The table lists the maximum zone-centre phonon frequency without LO shift, mean nearest-neighbour distance and density of 16 crystals of two elements, as calculated with PET-OMat-S in UPET.

```
crystal	max. phonon at Γ, no LO shift (cm⁻¹)	mean nearest-neighbour distance (Å)	density (g/cm³)
In3Bi (Fm-3m)	74.8	3.3620	7.85
LaBi2 (Cmce)	124.3	3.2180	9.19
ThRh2 (P6_3/mmc)	143.9	2.8155	12.57
ZnTe (zinc blende)	166.1	2.6772	5.42
TaW2 (P-3m1)	182.8	2.7813	18.13
V2Te3 (R-3)	220.8	2.7567	6.43
MnRu (CsCl type)	221.4	2.5922	9.66
Ta3Al (Pm-3n)	288.9	2.6783	13.43
Al4Pd (Ccce)	334.4	2.5477	4.03
Ta3Si5 (Pmmm)	403.2	2.5732	9.17
NaSi2 (P4_132)	436.4	2.6265	2.00
MoP (NiAs type)	440.1	2.4634	7.26
Si3Sn (P-3m1)	459.1	2.4340	3.52
Si3Ge2 (R-3m)	479.0	2.4035	3.52
TiO2 (I4_1/amd)	605.0	1.9495	3.77
Sb3N5 (Imm2)	810.9	2.0448	6.47
```

The maximum zone-centre phonon frequency without LO shift mostly decreases as the mean nearest-neighbour distance increases. An exception is V2Te3: its mean nearest-neighbour distance is larger than that of ZnTe (2.7567 Å against 2.6772 Å), yet its maximum zone-centre phonon frequency without LO shift is higher (220.8 cm⁻¹ against 166.1 cm⁻¹). The highest maximum zone-centre phonon frequency without LO shift in the table is found for Sb3N5 (810.9 cm⁻¹), the lowest for In3Bi (74.8 cm⁻¹).